**Table of Fermi velocities for crystals of space group I4/mmm**

I ran r2SCAN+rVV10 calculations in VASP for 14 crystals of space group I4/mmm, and the table collects the resulting Fermi velocities. All structures used here come from an earlier relaxation with r2SCAN. Unlike the other columns, the mean atomic mass does not depend on the calculations. It is given by the formula.

```
crystal  mean Fermi velocity (×10⁵ m/s)  mean atomic mass (u)
Cd                               14.646                 112.4
HgBi3                            10.775                 206.9
YC2                               9.659                  37.6
TaGe2                             8.452                 108.7
YSi2                              8.441                  48.4
YB2                               5.356                  36.8
ZrSi2                             5.151                  49.1
WGe2                              4.669                 109.7
FeCo2Pd                           3.959                  70.0
GaRu3                             3.687                  93.2
Zr3Sn                             3.524                  98.1
Cr2In                             3.422                  72.9
Zr3In                             3.324                  97.1
MgZr3                             2.484                  74.5
```

- The Fermi velocity is highest for Cd, with 14.646 ×10⁵ m/s, and lowest for MgZr3, with 2.484 ×10⁵ m/s.
- Comparing the Fermi velocity with the mean atomic mass across the table, no obvious trend shows up.
- If you take only the 4 crystals that contain zirconium, their mean Fermi velocity is 3.621 ×10⁵ m/s. For the others it is 7.307 ×10⁵ m/s.